Computed minimum direct gap, ionisation energy and electron affinity for a set of films with (001) faces

For 9 films with (001) faces, the minimum direct gap, ionisation energy and electron affinity were calculated with r2SCAN using the unnamed plane-wave code, and the results are collected in the table below. All structures were first relaxed with PBEsol and then used unchanged in the calculations.

| crystal | crystal structure | film | minimum direct gap (eV) | ionisation energy (eV) | electron affinity (eV) |
|---|---|---|---|---|---|
| BeInN(001) | Cmce | 5.0 Å | 1.171 | 4.3 | 3.29 |
| HfTiO4(001) | P2/c | 10.1 Å | 2.642 | 6.3 | 3.66 |
| Ti3O5(001) | Cmcm | 5.0 Å | 1.280 | 4.9 | 3.67 |
| Ge(001) | Cmcm | 19.8 Å, H-capped | 0.569 | 4.3 | 3.84 |
| ZrS2(001) | P2_1/c | 12.4 Å | 1.443 | 5.6 | 4.33 |
| NiP2(001) | Pa-3 | 5.4 Å | 0.557 | 5.1 | 4.79 |
| WPbS4(001) | I4_1/a | 7.8 Å | 1.176 | 6.3 | 5.12 |
| SnO2(001) | rutile | 6.4 Å | 1.410 | 7.3 | 5.87 |
| ZnSnO3(001) | – | 12 Å, O at the surface | 2.227 | 8.1 | 5.94 |

There is a broad tendency for a larger electron affinity to go with a higher ionisation energy. The tendency does not hold for NiP2(001) and HfTiO4(001). The electron affinity is 4.79 eV for NiP2(001) and 3.66 eV for HfTiO4(001), while the ionisation energy is 5.1 eV and 6.3 eV respectively, so the ionisation energy of NiP2(001) is lower. The 4 crystals that contain oxygen have a mean ionisation energy of 6.7 eV, compared with 5.1 eV for the rest.